Calculations with PBE in the unnamed code yielded the formation energy, net spin moment per atom and Fermi velocity of 12 crystals of two elements, which are listed below.

| crystal | formation energy (eV/atom) | net moment per atom (μB) | mean Fermi velocity (×10⁵ m/s) |
|---|---|---|---|
| DyEr (WC type) | -0.0025 | 3.8 | 0.659 |
| Nd3Tl (Cu3Au type) | -0.2501 | 2.9 | 0.971 |
| Cu3Ru (Fm-3m) | 0.3156 | 0.3 | 1.619 |
| FeO (P4_2/mmc) | -0.8971 | 1.0 | 1.723 |
| Ni3Pt (Fm-3m) | 0.0496 | 0.5 | 2.310 |
| CoPd (CsCl type) | 0.1874 | 1.1 | 2.432 |
| Co3Ir (R-3m) | 0.0785 | 1.4 | 2.878 |
| NiPd (CsCl type) | 0.0732 | 0.5 | 3.008 |
| MnAs (NiAs type) | -0.2389 | 1.4 | 3.472 |
| TiCo (CsCl type) | -0.4031 | 0.4 | 3.479 |
| MnW (Cmmm) | 0.1153 | 0.7 | 4.563 |
| MnPd (C2/m) | -0.1167 | 2.2 | 5.190 |

- Among the crystals considered, MnPd has the highest Fermi velocity (5.190 ×10⁵ m/s) and DyEr the lowest (0.659 ×10⁵ m/s).
- We find no systematic dependence of the net spin moment per atom on the Fermi velocity among these crystals.
- Those 3 crystals that contain manganese show a mean Fermi velocity of 4.408 ×10⁵ m/s, whereas the others show 2.120 ×10⁵ m/s.